# Crystals that contain copper: density and formation energy

The table lists the density and formation energy of 13 crystals that contain copper, calculated with PBEsol in VASP.

| crystal | structure | density (g/cm³) | formation energy (eV/atom) |
|---|---|---|---|
| MgZnGaCuS4 | I-4 | 3.7 | -0.8522 |
| Mg2Cu2SiGeO8 | Imm2 | 4.9 | -1.9453 |
| ZnCu2SnSeS3 | P1 | 5.0 | -0.4544 |
| CaCuAs | P6_3/mmc | 5.1 | -0.8261 |
| Al4CuPt | I422 | 6.7 | -0.4618 |
| Zr4CuAg | C2/m | 7.5 | -0.1146 |
| Al6CuRu5 | Cmmm | 7.7 | -0.6218 |
| Zr5CuSn3 | P6_3/mcm | 7.9 | -0.6157 |
| Co9Cu5 | P3m1 | 9.4 | 0.0802 |
| Co3CuAg2Sn2 | Pmm2 | 9.9 | 0.1824 |
| CuAuO | Cmme | 10.3 | -0.1627 |
| FeCo3Cu3W | P-4m2 | 11.1 | 0.1601 |
| HfCo2Cu | P3m1 | 11.2 | 0.3046 |

Range of the formation energy: from -1.9453 eV/atom for Mg2Cu2SiGeO8 to 0.3046 eV/atom for HfCo2Cu. A higher density mostly goes with a higher formation energy in this table. One case against the trend: for Al6CuRu5 the density is 7.7 g/cm³ and the formation energy is -0.6218 eV/atom, for ZnCu2SnSeS3 the density is 5.0 g/cm³ and the formation energy is -0.4544 eV/atom. The higher density here comes with the lower formation energy.